### Table of calculated density of states near the Fermi level, substitution energy, change in volume per atom and distance to the site's neighbours for antimony-doped crystals

The following table summarizes the density of states near the Fermi level, substitution energy, change in volume per atom and distance to the site's neighbours calculated for 10 antimony-doped crystals, where every calculation used PBEsol in GPAW.

| crystal | crystal structure | defect | DOS within 0.4 eV of the Fermi level (states/eV per atom) | substitution energy (eV) | change in volume (%) | mean distance to neighbours (Å) |
|---|---|---|---|---|---|---|
| Si2GeSn | P3m1 | Sb-doped, cell of 36 atoms | 0.1 | 0.420 | 0.2 | 2.603 |
| Pt3Pb | Cu3Au type | Sb-doped, cell of 32 atoms | 0.4 | -0.243 | -0.4 | 2.842 |
| WMoSi3Ge | P4mm | Sb-doped, cell of 24 atoms | 0.2 | 1.478 | 2.2 | 2.736 |
| Si3Ge2Sn | P3m1 | Sb-doped, cell of 24 atoms | 0.2 | 0.411 | -0.2 | 2.607 |
| Ge4SnC | P3m1 | Sb-doped, cell of 24 atoms | 0.2 | 0.146 | 0.9 | 2.596 |
| Si6GeC | Pm | Sb-doped, cell of 32 atoms | 0.2 | 0.924 | 1.6 | 2.224 |
| MoSi4C5 | P3m1 | Sb-doped, cell of 40 atoms | 0.2 | 3.004 | 1.8 | 2.081 |
| CoNi3Si8 | Pmmm | Sb-doped, cell of 24 atoms | 0.3 | 1.942 | 4.3 | 2.450 |
| TaNbW2C4 | P3m1 | Sb-doped, cell of 32 atoms | 0.4 | 6.575 | 1.5 | 2.308 |
| Si3Ge2SnC2 | Pmm2 | Sb-doped, +3% biaxial strain in the (001) plane, cell of 32 atoms | 0.2 | 0.065 | 1.5 | 2.614 |

Of all entries, Sb-doped CoNi3Si8 shows the largest change in volume per atom, 4.3 %, and Sb-doped Pt3Pb the smallest, -0.4 %. A larger change in volume per atom is mostly found in crystals whose substitution energy is also higher. This trend does not hold for every pair, however. Of Sb-doped TaNbW2C4 and Sb-doped WMoSi3Ge, Sb-doped TaNbW2C4 has the higher substitution energy (6.575 eV against 1.478 eV), yet its change in volume per atom (1.5 %) is smaller than that of Sb-doped WMoSi3Ge (2.2 %). Averaged over the 4 crystals that contain tin, the change in volume per atom is 0.6 %, compared with 1.8 % for the others.